Lattice parameter b and lattice parameter a of crystals of space group Pna2_1

This table lists the lattice parameter b and lattice parameter a of 8 crystals of space group Pna2_1. The values were calculated with PBE+D3(BJ) in SIESTA 5.4.2.

| crystal | b (Å) | a (Å) |
|---|---|---|
| ZnSiN2 | 6.263 | 5.240 |
| MgSiN2 | 6.503 | 5.273 |
| ZnGeN2 | 6.474 | 5.485 |
| MgGeN2 | 6.668 | 5.537 |
| RbAlO2 | 7.979 | 5.690 |
| MgSiP2 | 8.048 | 6.541 |
| MgSiAs2 | 8.344 | 6.842 |
| MgSiSb2 | 8.986 | 7.484 |

Most crystals with a larger lattice parameter a also show a larger lattice parameter b. This does not have to hold for every pair. One exception can be seen when ZnGeN2 is compared with MgSiN2. ZnGeN2 has the larger lattice parameter a, 5.485 Å against 5.273 Å. But its lattice parameter b is smaller, 6.474 Å against 6.503 Å.